## Calculated change in volume per atom, substitution energy and distance to the site's neighbours of point defects in crystals that contain silicon

I've put the change in volume per atom, substitution energy and distance to the site's neighbours of 11 point defects in crystals that contain silicon into the table below. The figures come from MACE-MPA-0 calculations run in MACE 0.3.16.

| crystal | crystal structure | defect | change in volume (%) | substitution energy (eV) | mean distance to neighbours (Å) |
|---|---|---|---|---|---|
| Al7Si | P4/mmm | Cd-doped, cell of 64 atoms | 1.1 | 0.184 | 2.90 |
| Ni2PtIrSi4 | Pm | Al-doped, cell of 32 atoms | 1.4 | 1.110 | 2.67 |
| ZrNb3Si2C6 | P3m1 | B-doped, cell of 36 atoms | 1.4 | 1.140 | 2.11 |
| Si4Ge3SnC2 | Cm | P-doped, cell of 30 atoms | -0.8 | -0.710 | 2.37 |
| SiGe | P6_3mc | Al-doped, cell of 32 atoms | 1.0 | 0.349 | 2.46 |
| Si3Ge5Sn2 | R3m | Sb-doped, cell of 30 atoms | 0.3 | 0.195 | 2.72 |
| Pt2MoSi3 | Pmc2_1 | Ge-doped, cell of 24 atoms | 0.9 | 0.592 | 2.63 |
| SiSn | P3m1 | Sb-doped, cell of 24 atoms | 0.0 | 0.175 | 2.70 |
| SnSiO4 | Cmmm | Ag-doped, cell of 24 atoms | 5.4 | 8.355 | 2.12 |
| Ti3Si3N8 | P-6 | Ga-doped, cell of 28 atoms | 0.5 | 2.498 | 1.93 |
| ZrNi2Si2 | I4/mmm | Fe-doped, cell of 25 atoms | 0.1 | 0.417 | 2.24 |

The distance to the site's neighbours ranges from 1.93 Å for Ga-doped Ti3Si3N8 up to 2.90 Å for Cd-doped Al7Si. On the whole, crystals with a larger distance to the site's neighbours have a lower substitution energy, though not without exceptions. Al-doped Ni2PtIrSi4 goes against this: its distance to the site's neighbours is larger than that of P-doped Si4Ge3SnC2 (2.67 Å against 2.37 Å), yet its substitution energy is higher (1.110 eV against -0.710 eV).

The defect energies are for neutral defects, with atoms exchanged with the pure elements.